Using PBEsol+D3(BJ) in SIESTA 5.4.2, I worked out the band gaps for 6 crystals that contain tin, and these calculated values make up the table below. The geometries come from an earlier relaxation with HSE06. The mean atomic mass was not calculated but simply worked out from each formula.

```
crystal     structure  band gap (eV)  mean atomic mass (u)
SnSiO4         P4_122           2.60                    35
ZnSnO3            R3c           1.36                    46
Si3Sn3N8           Pm           1.75                    39
Zn4SiSn3P8         C2           1.19                    56
SnSiO4          F-43m           2.95                    35
SnSiO4           Pmma           2.29                    35
```

Crystals whose band gap is larger mostly turn out to have a lower mean atomic mass.